Density of states near the Fermi level, volume per atom, formation energy and density for a set of crystals of space group P-3m1

We used GPAW with PBEsol to calculate the density of states near the Fermi level, volume per atom, formation energy and density of 11 crystals of space group P-3m1. The table shows the values.

```
crystal   DOS within 0.2 eV of the Fermi level (states/eV per atom)  volume per atom (Å³)  formation energy (eV/atom)  density (g/cm³)
NaAgB2C2                                                      0.107                 9.599                        0.20             5.09
CaAl2Ge2                                                      0.124                21.297                       -0.40             3.73
InAgB2C2                                                      0.186                10.959                        0.38             6.78
LiInB2C2                                                      0.198                 9.894                        0.05             4.68
Mg2CdBi2                                                      0.287                28.090                       -0.08             6.85
HfTaAlC                                                       0.311                15.222                       -0.64            10.87
Nb4Al2CN                                                      0.398                14.033                       -0.72             6.68
GaAuTe2                                                       0.429                24.148                       -0.09             8.97
CaMn2S3                                                       0.456                18.164                       -0.95             3.75
Pt2Ge3                                                        0.480                17.573                       -0.26            11.49
ZrV2N3                                                        0.683                 9.570                       -1.33             6.80
```

Of all entries, InAgB2C2 has the highest formation energy (0.38 eV/atom). ZrV2N3 has the lowest (-1.33 eV/atom). The density of states near the Fermi level tends to be lower in crystals whose formation energy is higher. For Mg2CdBi2 and CaAl2Ge2 the order is not as expected. Mg2CdBi2 has a higher formation energy (-0.08 eV/atom against -0.40 eV/atom) and a higher density of states near the Fermi level (0.287 states/eV per atom against 0.124 states/eV per atom). Pt2Ge3 and Nb4Al2CN are also an exception. Pt2Ge3 has the higher formation energy (-0.26 eV/atom against -0.72 eV/atom), yet its density of states near the Fermi level is higher (0.480 states/eV per atom against 0.398 states/eV per atom).